We calculated the band gaps of 8 crystals that contain oxygen with PBEsol+U in SIESTA 5.4.2 and list the results below. All structures were first relaxed with r2SCAN and then used for these calculations. Unlike the other columns, the mean atomic mass comes from the formula, not from the calculations.

| crystal | structure | band gap (eV) | mean atomic mass (u) |
|---|---|---|---|
| MnCuO2 | P-1 | 1.04 | 37.6 |
| CdTiO3 | R3c | 2.52 | 41.7 |
| HfTiSn2O6 | I4mm | 1.35 | 56.0 |
| Ti2N2O | I4/mmm | 1.12 | 27.9 |
| Hf2TiGeO8 | Cm | 3.23 | 50.5 |
| Hf3SnO8 | P-43m | 4.00 | 65.2 |
| CoSnO3 | R-3 | 1.05 | 45.1 |
| HfTiO4 | P2_1/m | 3.33 | 48.4 |

Ordered by mean atomic mass, the crystals fall roughly into the same order of band gap. The trend does not hold for HfTiSn2O6 relative to HfTiO4. The mean atomic mass is higher for HfTiSn2O6 (56.0 u) than for HfTiO4 (48.4 u), while the band gap is smaller for HfTiSn2O6 (1.35 eV) than for HfTiO4 (3.33 eV). No crystal in the table exceeds Hf3SnO8 in band gap, at 4.00 eV, and none falls below MnCuO2, at 1.04 eV. Splitting the table into the 4 crystals that contain hafnium and the rest gives a mean band gap of 2.98 eV for the first group and 1.43 eV for the second.